For this part of the report we calculated the volume per atom and density of 9 crystals of space group Pmm2 using PBE in VASP 6.6.1, and the results are collected in the table. The mean atomic mass column is simply worked out from each formula.

| crystal | volume per atom (Å³) | mean atomic mass (u) | density (g/cm³) |
|---|---|---|---|
| MgO | 14.19 | 20 | 2.358 |
| Ga3InAs4 | 25.18 | 78 | 5.141 |
| Be2S3 | 20.24 | 23 | 1.874 |
| Mg2ZnS3 | 19.92 | 35 | 2.920 |
| ZrSn3O8 | 11.86 | 48 | 6.713 |
| Ca2Sn2N | 23.43 | 66 | 4.699 |
| Mg3Hf | 21.81 | 63 | 4.785 |
| InSb | 29.39 | 118 | 6.683 |
| KNd2Sb3 | 37.86 | 115 | 5.065 |

ZrSn3O8 comes out with the highest density in the table, 6.713 g/cm³, while Be2S3 has the lowest, 1.874 g/cm³. In general, the mean atomic mass and the density go up together, although not in every case.

This does not hold for KNd2Sb3 and ZrSn3O8, though: the mean atomic mass of KNd2Sb3 is higher (115 u compared with 48 u), yet its density is lower than that of ZrSn3O8 (5.065 g/cm³ compared with 6.713 g/cm³). Even though the atoms of KNd2Sb3 are heavier, KNd2Sb3 is less dense than ZrSn3O8. This is because each atom takes up more room, 37.86 Å³ against 11.86 Å³, and density is mean atomic mass divided by volume per atom. For the 3 crystals in the table that contain magnesium, the mean density comes to 3.354 g/cm³. For all the others it is 5.029 g/cm³.